Calculated mean nearest-neighbour distance and Young's modulus for crystals of space group Pm-3m

Calculated mean nearest-neighbour distance and Young's modulus for 12 crystals of space group Pm-3m are tabulated here. Method: optB88-vdW, program: CP2K.

```
crystal   mean nearest-neighbour distance (Å)  Young's modulus (GPa)
LaSc3As4                                2.862                    122
YB6                                     1.821                    206
SrB6                                    1.892                    269
SnPb3Te4                                3.298                     58
CdPb3Se4                                3.087                     64
CsRb3H4                                 3.039                     22
Cs3RbH4                                 3.134                     20
Cd3PbSe4                                2.952                     70
La4PTe3                                 3.205                     73
Rb4IBr3                                 3.511                     18
BaB6                                    1.955                    301
Na4ClF3                                 2.503                     62
```

The Young's modulus spans 18 GPa (Rb4IBr3) to 301 GPa (BaB6). Where the mean nearest-neighbour distance is larger, the Young's modulus is lower in most cases. Not every pair follows this. For La4PTe3 the mean nearest-neighbour distance is 3.205 Å, for CsRb3H4 it is 3.039 Å, yet the Young's modulus of La4PTe3, at 73 GPa, is higher than the 22 GPa of CsRb3H4. Crystals that contain boron, 3 in all, show a mean Young's modulus of 259 GPa. For the others the mean is 57 GPa.